Listed are 6 crystals of space group P3m1 that contain tellurium together with their maximum atomic spin moments. The numbers come from calculations with LDA, run in CP2K 2026.2. Structures were relaxed with PBE+D3(BJ) first, and the properties were then calculated on those fixed structures with a different method. The mean atomic mass is not a calculated result. It follows directly from the chemical formula.

\begin{tabular}{lrr}
\hline
crystal & max. spin moment of an atom (μB) & mean atomic mass (u) \\
\hline
V2Mo2TeS7 & 0.00 & 53.8 \\
VMoTeS3 & 0.54 & 61.8 \\
VTeSe & 0.70 & 85.8 \\
VSn2Te3Se3 & 0.00 & 100.9 \\
VMn2SbTe5 & 4.53 & 102.3 \\
VInTe3 & 2.48 & 109.7 \\
\hline
\end{tabular}

With a mean atomic mass of 100.9 u, VSn2Te3Se3 is close to VMn2SbTe5 at 102.3 u. Their maximum atomic spin moments are not close, though, at 0.00 μB and 4.53 μB. Crystals with a higher mean atomic mass tend to have a larger maximum atomic spin moment as well, though the trend has exceptions. The trend does not hold for VSn2Te3Se3 compared with VMoTeS3. Although VSn2Te3Se3 has the higher mean atomic mass, 100.9 u against 61.8 u, its maximum atomic spin moment of 0.00 μB is smaller than the 0.54 μB of VMoTeS3.